**Overview of formation energy, elastic constant C13 and mean nearest-neighbour distance in crystals that contain scandium**

The values of formation energy, elastic constant C13 and mean nearest-neighbour distance shown here for 15 crystals that contain scandium come from PET-OMat-S calculations carried out in UPET 0.3.1.

```
crystal,formation energy (eV/atom),C13 (GPa),mean nearest-neighbour distance (Å)
Sc7GaN8 (R-3m),-1.7211,88.8,2.2386
ScAl2GaN4 (P-42m),-1.1891,133.2,1.9527
ScInN2 (P-6m2),-0.8081,95.8,2.1686
ScAlN2 (P4/mmm),-1.4422,124.0,2.1664
Sc2MnSiN4 (P-6m2),-0.8411,93.9,1.9951
ScAgS2 (R3m),-1.2324,49.6,2.5187
Sc4Ga2PtIr (R-3m),-0.8512,75.7,2.8484
Sc2AlSb3 (P-6m2),-0.4931,51.1,2.9235
Sc2GaIn2N5 (R3m),-0.6588,86.3,2.2520
Sc5NiN6 (P-3m1),-1.5158,90.6,2.2087
Li6LaSc (R-3m),0.2117,15.8,2.9283
Sc3HfRu8 (R3m),-0.3392,148.1,2.7303
LiScTa (P6_3/mmc),0.3738,40.6,2.7313
Sc2BN3 (P-3m1),-0.7883,115.6,2.0861
Sc3InN4 (R-3m),-1.3935,89.1,2.2703
```

The elastic constant C13 is highest for Sc3HfRu8 and lowest for Li6LaSc, at 148.1 GPa and 15.8 GPa respectively. Broadly speaking, crystals whose mean nearest-neighbour distance is larger mostly have a lower elastic constant C13. Comparing Sc3HfRu8 and Sc2MnSiN4 shows an exception. The mean nearest-neighbour distance is larger for Sc3HfRu8 (2.7303 Å) than for Sc2MnSiN4 (1.9951 Å). The elastic constant C13, however, is higher for Sc3HfRu8 (148.1 GPa) than for Sc2MnSiN4 (93.9 GPa).